For 12 crystals that contain palladium we calculated the maximum atomic spin moment and volume per atom with PBE+U in VASP, and the results are gathered in the table below.

<table>
<tr><th>crystal</th><th>structure</th><th>max. spin moment of an atom (μB)</th><th>volume per atom (Å³)</th></tr>
<tr><td>Eu3NiAgPd</td><td>P2_1/m</td><td>6.8</td><td>26.94</td></tr>
<tr><td>EuMgIn3Pd</td><td>P2_1/m</td><td>6.7</td><td>24.76</td></tr>
<tr><td>Eu2AlPd2</td><td>Fdd2</td><td>6.8</td><td>24.22</td></tr>
<tr><td>Eu4Zn12Pd</td><td>Im-3m</td><td>6.8</td><td>21.03</td></tr>
<tr><td>EuGd2Pd9As6</td><td>C2/m</td><td>6.9</td><td>18.58</td></tr>
<tr><td>Rb2Ni3PdO6</td><td>C2/m</td><td>1.7</td><td>17.28</td></tr>
<tr><td>Tl2FePdF7</td><td>Imma</td><td>4.4</td><td>17.04</td></tr>
<tr><td>Sr3CrPdO6</td><td>C2/c</td><td>3.7</td><td>14.27</td></tr>
<tr><td>Na3NiPdO4</td><td>Cmcm</td><td>1.1</td><td>13.98</td></tr>
<tr><td>NaMnPdF6</td><td>P4_2nm</td><td>4.6</td><td>13.79</td></tr>
<tr><td>CrAgPd2O4</td><td>C2/c</td><td>1.9</td><td>13.41</td></tr>
<tr><td>ZnCr4PdO8</td><td>F-43m</td><td>3.0</td><td>11.30</td></tr>
</table>

- The maximum atomic spin moment ranges from 1.1 μB for Na3NiPdO4 up to 6.9 μB for EuGd2Pd9As6.
- Sorting the table by maximum atomic spin moment shows the volume per atom mostly rising with it, so crystals with a larger maximum atomic spin moment usually have a larger volume per atom.
- One exception to this is NaMnPdF6, which has a larger maximum atomic spin moment than Rb2Ni3PdO6 (4.6 μB against 1.7 μB), yet its volume per atom of 13.79 Å³ is smaller than the 17.28 Å³ of Rb2Ni3PdO6.
- The same happens with EuGd2Pd9As6 and EuMgIn3Pd: although the maximum atomic spin moment of EuGd2Pd9As6 is larger (6.9 μB compared with 6.7 μB), the volume per atom of EuGd2Pd9As6 is smaller, at 18.58 Å³ against 24.76 Å³ for EuMgIn3Pd.
- Eu3NiAgPd and EuGd2Pd9As6 have nearly the same maximum atomic spin moment, 6.8 μB and 6.9 μB, yet their volume per atom differs clearly, at 26.94 Å³ and 18.58 Å³.